# Crystals of space group C2/m: maximum atomic spin moment and band gap

Below you'll find 8 crystals of space group C2/m with their maximum atomic spin moment and band gap. These are calculated values. The method was LAK, run in VASP. I took structures that had already been relaxed with PBEsol. Unlike the other columns, the mean atomic mass is fixed by the formula.

```
crystal    mean atomic mass (u)  max. spin moment of an atom (μB)  band gap (eV)
La2FeCoO6                  48.9                              4.01          0.000
Li2MnO3                    19.5                              2.88          2.631
Ni2PdPt                   104.7                              1.06          0.000
La2AlFeO6                  45.7                              4.14          1.960
CrAgO2                     48.0                              2.81          1.858
CuCrO2                     36.9                              2.82          2.043
MnCdSe2                    81.3                              4.36          1.132
Fe3Ni                      56.6                              2.83          0.000
```

Mean atomic mass and band gap mostly move in opposite directions. Where the mean atomic mass is higher, the band gap is usually smaller. MnCdSe2 and La2FeCoO6 go against this. MnCdSe2 has the higher mean atomic mass, 81.3 u against 48.9 u. Yet its band gap is larger, 1.132 eV against 0.000 eV. Similar mean atomic mass doesn't mean similar band gap here. La2FeCoO6 and CrAgO2 have 48.9 u and 48.0 u for the first, and 0.000 eV and 1.858 eV for the second. The 5 crystals that contain oxygen have a mean band gap of 1.698 eV. The others average 0.377 eV.